## Table of Poisson's ratio, Young's modulus and bulk modulus for crystals that contain phosphorus

Here are 9 crystals that contain phosphorus with their Poisson's ratio, Young's modulus and bulk modulus. The values were calculated with MACE-MPA-0+D3(BJ), using MACE 0.3.16. The mean atomic mass column did not need any calculation, since it comes straight from the chemical formula.

```
crystal             mean atomic mass (u)  Poisson's ratio  Young's modulus (GPa)  bulk modulus (GPa)
In5SbAs2P2 (Imm2)                   90.8           0.3383                     57                  58
Al3In3Sb3As2P (Cm)                  81.0           0.3297                     61                  59
GaP3O9 (Cc)                         23.6           0.1933                    118                  64
In4SbP3 (P-43m)                     84.2           0.3366                     62                  64
Al8As5P3 (P2)                       42.7           0.3219                    100                  94
Al4AsP3 (P-43m)                     34.5           0.3153                    111                 100
Mg2AsPSe6 (R3)                      62.8           0.2624                     38                  27
Ge3As2P (C2/m)                      66.5           0.2638                     72                  51
InP (wurtzite)                      72.9           0.3200                     74                  68
```

The bulk modulus and the Young's modulus mostly move together in this table, with a higher bulk modulus usually meaning a higher Young's modulus. An example that does not fit is Al3In3Sb3As2P, whose bulk modulus of 59 GPa is higher than the 51 GPa of Ge3As2P, while its Young's modulus, at 61 GPa, is lower than the 72 GPa of Ge3As2P.